The following values of Poisson's ratio, maximum zone-centre phonon frequency without LO shift, Young's modulus and formation energy were calculated for 11 crystals of space group Pnnm with PET-MAD-S 1.6, using UPET 0.3.1.

```
crystal	Poisson's ratio	max. phonon at Γ, no LO shift (cm⁻¹)	Young's modulus (GPa)	formation energy (eV/atom)
TiMoN2	0.25	541	387.3	-1.1639
HfMoN2	0.26	624	432.5	-1.1213
ZrMoN2	0.27	582	390.6	-1.0898
NbMoN2	0.23	580	470.1	-0.8657
VMoN2	0.23	607	476.6	-0.8640
TaMoN2	0.24	561	434.9	-0.8379
RuAs2	0.18	309	275.0	-0.4380
OsAs2	0.18	320	315.3	-0.2872
RuMoN2	0.31	600	330.5	-0.0014
RuBi2	0.25	209	153.2	0.0702
Zn2C	0.28	598	176.8	0.5342
```

The formation energy ranges from -1.1639 eV/atom for TiMoN2 to 0.5342 eV/atom for Zn2C. Where the Young's modulus is higher, the formation energy is usually lower.

The tendency does not hold for VMoN2 and TiMoN2. The Young's modulus of VMoN2 is higher, 476.6 GPa against 387.3 GPa, but its formation energy, -0.8640 eV/atom, is higher than that of TiMoN2, -1.1639 eV/atom. The tendency also fails for NbMoN2 relative to HfMoN2. With a higher Young's modulus of 470.1 GPa compared with 432.5 GPa, NbMoN2 nevertheless shows a higher formation energy, -0.8657 eV/atom against -1.1213 eV/atom. Down one group of the periodic table, the series VMoN2 -0.8640 eV/atom, NbMoN2 -0.8657 eV/atom, TaMoN2 -0.8379 eV/atom shows no consistent direction in the formation energy.